Table of net spin moments per atom for crystals of space group Pnma

We calculated the net spin moments per atom of 11 crystals of space group Pnma. The method was PBEsol, and the program was SIESTA. The results are in the table. We did not calculate the mean atomic mass. We read it off the chemical formula.

| crystal | net moment per atom (μB) | mean atomic mass (u) |
|---|---|---|
| MnCoSi | 1.11 | 47.32 |
| MnCoP | 0.97 | 48.28 |
| MnAs | 0.84 | 64.93 |
| YMnO3 | 0.80 | 38.37 |
| VOF | 0.67 | 28.65 |
| FeB | 0.57 | 33.33 |
| VO2 | 0.33 | 27.65 |
| Co2Ge | 0.27 | 63.50 |
| MnPd2 | 0.00 | 89.26 |
| FeAs | 0.00 | 65.38 |
| FeP | 0.00 | 43.41 |

No clear pattern connected mean atomic mass with net spin moment per atom among these crystals. By mean atomic mass, MnAs and FeAs were almost twins, with 64.93 u and 65.38 u. By net spin moment per atom they were not, with 0.84 μB and 0.00 μB. The mean net spin moment per atom was 0.74 μB for the 5 crystals that contain manganese. It was 0.31 μB for all other crystals.